### Crystals of space group Fm-3m: band gap and volume per atom

Calculations with PBE+D3(BJ) in VASP supplied the band gap and volume per atom shown for the 10 crystals of space group Fm-3m in this table. Unlike the other columns, the mean atomic mass comes from the formula alone and not from the calculations.

<table>
<tr><th>crystal</th><th>mean atomic mass (u)</th><th>band gap (eV)</th><th>volume per atom (Å³)</th></tr>
<tr><td>Cs2CdHgBr6</td><td>105.82</td><td>0.000</td><td>34.703</td></tr>
<tr><td>CsRbCd2Br6</td><td>92.26</td><td>0.796</td><td>33.717</td></tr>
<tr><td>K2LuAgCl6</td><td>57.37</td><td>3.478</td><td>28.405</td></tr>
<tr><td>Cs2NaAlCl6</td><td>52.85</td><td>4.112</td><td>27.001</td></tr>
<tr><td>AuSn3</td><td>138.28</td><td>0.000</td><td>23.936</td></tr>
<tr><td>Cs2GaTlF6</td><td>65.39</td><td>4.719</td><td>19.788</td></tr>
<tr><td>Ga3Au</td><td>101.53</td><td>0.000</td><td>17.698</td></tr>
<tr><td>Cs2NaGaF6</td><td>47.25</td><td>5.950</td><td>16.755</td></tr>
<tr><td>Al3Au</td><td>69.48</td><td>0.000</td><td>16.483</td></tr>
<tr><td>BiF3</td><td>66.49</td><td>4.044</td><td>11.747</td></tr>
</table>

No crystal here exceeds Cs2CdHgBr6 in volume per atom, and none falls below BiF3, whose value of 11.747 Å³ compares with 34.703 Å³ for Cs2CdHgBr6. Within this table there is no discernible connection between the volume per atom and the mean atomic mass. Separating out the 3 crystals that contain fluorine gives a mean volume per atom of 16.097 Å³ for that group and 25.992 Å³ for the remainder.